For each of the 14 films with (010) faces below, the ionisation energy, electron affinity and surface energy were calculated with PBEsol, using VASP.

```
crystal         crystal structure    film  ionisation energy (eV)  electron affinity (eV)  surface energy (J/m²)
SiGeO4(010)                P2_1/c   4.3 Å                    8.69                    5.53                  1.121
AlInB2Sb4(010)                 Cm   4.0 Å                    5.10                    4.16                  0.387
Sc4InN5(010)                 Immm   9.0 Å                    3.94                    3.28                  1.208
ZnCdHgTe3(010)               Imm2   6.7 Å                    5.05                    3.86                  0.274
LiInF4(010)                  Pbcn   5.9 Å                    9.23                    4.58                  0.406
LaTaO4(010)                  C2/c  11.4 Å                    6.89                    3.00                  1.182
SiO2(010)                      Cc  13.1 Å                    6.53                    4.93                  1.857
In2CuAuO4(010)               C2/m   8.3 Å                    4.63                    4.45                  0.959
GeSnTe2(010)                   Cm   8.6 Å                    4.51                    4.06                  0.314
AlGa5P6(010)                   Cm  11.5 Å                    5.39                    4.40                  0.871
ScInN2(010)                    Cm   5.3 Å                    4.45                    3.47                  1.571
AlInP2(010)                Pmc2_1  13.8 Å                    5.37                    4.00                  0.675
GaAlSb2(010)               Pmc2_1  15.0 Å                    4.63                    4.06                  0.548
AlGa2As3(010)                  Cm  18.1 Å                    5.03                    4.21                  0.780
```

Of the crystals listed, SiO2(010) has the highest surface energy (1.857 J/m²) and ZnCdHgTe3(010) the lowest (0.274 J/m²). In this table there is no clear relation between the electron affinity and the surface energy. Averaged over the 4 crystals that contain oxygen, the surface energy is 1.280 J/m², compared with 0.703 J/m² for the others.